Survey of distance to the site's neighbours and change in volume per atom across point defects in crystals that contain cadmium

The table below gives the distance to the site's neighbours and change in volume per atom of 15 point defects in crystals that contain cadmium, calculated with PBEsol in Quantum ESPRESSO.

| crystal | crystal structure | defect | mean distance to neighbours (Å) | change in volume (%) |
|---|---|---|---|---|
| CsCdF3 | cubic perovskite | Cu-doped, cell of 40 atoms | 2.096 | -2.4 |
| CdO | zinc blende | Ga-doped, cell of 32 atoms | 1.880 | -2.0 |
| CdHgTeSe | P3m1 | Cu-doped, cell of 36 atoms | 2.501 | -2.0 |
| HgCdSe2 | P3m1 | Zn-doped, cell of 32 atoms | 2.484 | -1.4 |
| CdSe | Cmc2_1 | 25% As, −0.8% biaxial strain in the (11-20) plane | 2.590 | -1.4 |
| CdHgS2 | R3m | Ga-doped, cell of 28 atoms | 2.322 | -0.4 |
| Cd2Rh | P4/mmm | 12.5% Pd, −0.8% biaxial strain in the (001) plane | 2.778 | 0.1 |
| Li2CdPb | Heusler | Mg-doped, cell of 32 atoms | 2.972 | 0.3 |
| In3Cd5 | P3m1 | 20% Mg | 3.109 | 0.4 |
| CdS | wurtzite | 25% Sb | 2.799 | 0.5 |
| Cd3Hg3Se4S2 | P3m1 | Br-doped, cell of 36 atoms | 2.950 | 1.3 |
| Mg2ZnCdTe4 | P3m1 | Sb-doped, cell of 32 atoms | 3.015 | 1.6 |
| KCdSb | P4/nmm | In-doped, cell of 24 atoms | 2.955 | 1.7 |
| ZnCd2Hg2Te5 | R3m | Sb-doped, cell of 30 atoms | 2.986 | 1.9 |
| Al8CdCu3 | Cmmm | Ag-doped, cell of 24 atoms | 2.597 | 1.9 |

The change in volume per atom and the distance to the site's neighbours broadly rise together: entries whose change in volume per atom is larger mostly have a distance to the site's neighbours that is larger too. Ag-doped Al8CdCu3 and In3Cd5 with 20% Mg illustrate an exception: the change in volume per atom of Ag-doped Al8CdCu3 (1.9 %) is larger than that of In3Cd5 with 20% Mg (0.4 %), but the distance to the site's neighbours of Ag-doped Al8CdCu3 (2.597 Å) is smaller than that of In3Cd5 with 20% Mg (3.109 Å).